## Crystals of space group Pnma that contain silicon: densities

For 13 crystals of space group Pnma that contain silicon, densities were computed at the PBEsol level with Quantum ESPRESSO 7.5, as listed below. Mean atomic mass comes from the formula, not from the calculations.

```
crystal,mean atomic mass (u),density (g/cm³)
Pt2Si,139,16.068
TaPdSi,105,11.844
NbIrSi,104,11.869
HfMoSi,101,10.344
TiIrSi,89,10.400
NbPdSi,76,8.493
TiPdSi,61,6.984
Ni2Si,48,7.591
MnCoSi,47,6.875
Ca2SiO4,25,3.007
Al2SiO5,20,3.232
Mg2SiO4,20,3.207
MgSiO3,20,4.066
```

The density and the mean atomic mass tend to increase together across the table. Al2SiO5 and Ca2SiO4 go against this: Al2SiO5 has the higher density (3.232 g/cm³ against 3.007 g/cm³), yet its mean atomic mass is lower, 20 u against 25 u. Ca2SiO4 has the heavier atoms but is the less dense of the two. Its atoms take up more room: 13.6 Å³ per atom against 10.4 Å³ for Al2SiO5. Density is mean atomic mass over volume per atom, so the larger volume outweighs the extra mass. The density ranges from 3.007 g/cm³ for Ca2SiO4 to 16.068 g/cm³ for Pt2Si. 4 entries contain oxygen. Their density averages 3.378 g/cm³, compared with 10.052 g/cm³ for the others.